## Computed formation energy, bulk modulus, estimated Vickers hardness and lattice parameter a for crystals of space group Pmm2

We calculated the formation energy, bulk modulus, estimated Vickers hardness and lattice parameter a of 13 crystals of space group Pmm2 with PBEsol in Quantum ESPRESSO 7.5 and list the results below.

```
crystal      formation energy (eV/atom)  bulk modulus (GPa)  estimated Vickers hardness (GPa)   a (Å)
In6Sb5P                         -0.0781               45.86                                 3  4.5284
Al6Sb5P                         -0.1729               57.85                                 5  4.2671
Ga6Sb5P                         -0.1402               54.84                                 5  4.2416
Al3InSb2As2                     -0.2051               58.46                                 5  4.2402
Al2GaBSb4                        0.1197               61.76                                 5  4.1479
AlInAsP                         -0.3378               70.01                                 5  4.0653
Al4SbAs2P                       -0.3680               69.81                                 6  4.0615
GaInAsP                         -0.2524               68.04                                 5  4.0464
GaIn3As3N                       -0.0334               70.30                                 4  4.0371
B3AsP2                          -0.2895              159.70                                23  3.2565
Al2GaBN4                        -1.0076              227.32                                20  2.9522
BAsC2                            0.6219              230.10                                31  2.9297
BPC2                             0.1852              261.62                                40  2.8356
```

Ordered by lattice parameter a, the crystals fall roughly into the reverse order of estimated Vickers hardness. The trend does not hold for Al6Sb5P relative to GaIn3As3N. The lattice parameter a is larger for Al6Sb5P (4.2671 Å) than for GaIn3As3N (4.0371 Å), while the estimated Vickers hardness is higher for Al6Sb5P (5 GPa) than for GaIn3As3N (4 GPa). No crystal in the table exceeds BPC2 in estimated Vickers hardness, at 40 GPa, and none falls below In6Sb5P, at 3 GPa. The 5 crystals that contain boron have a mean estimated Vickers hardness of 24 GPa, the others one of 5 GPa. Not all of these crystals need be realizable, since calculations of this kind do not address synthesis, and some exist only on paper.